Computed mean nearest-neighbour distance, density and formation energy of crystals of space group R3m that contain selenium

Calculations with PET-OMat-S, run in UPET 0.3.1, gave the mean nearest-neighbour distance, density and formation energy of 8 crystals of space group R3m that contain selenium, which are listed in the table.

```
crystal,mean nearest-neighbour distance (Å),density (g/cm³),formation energy (eV/atom)
MgPbSeC,2.35,5.672,0.55
Zn5Se4S,2.44,4.889,-0.73
MgZnSe2,2.51,4.064,-0.97
MnHgSe2,2.59,6.104,-0.29
Cd5Se4S,2.65,5.189,-0.62
Hg5Se4S,2.68,7.468,-0.18
Mg2Pb2TeSe3,2.73,4.863,-0.71
Cd3HgTe3Se,2.81,5.953,-0.41
```

Across the table, the density was generally higher for crystals whose formation energy was higher. The tendency did not hold for MgPbSeC and MnHgSe2. Although the formation energy of MgPbSeC was higher (0.55 eV/atom, compared with -0.29 eV/atom), its density came out lower (5.672 g/cm³, compared with 6.104 g/cm³).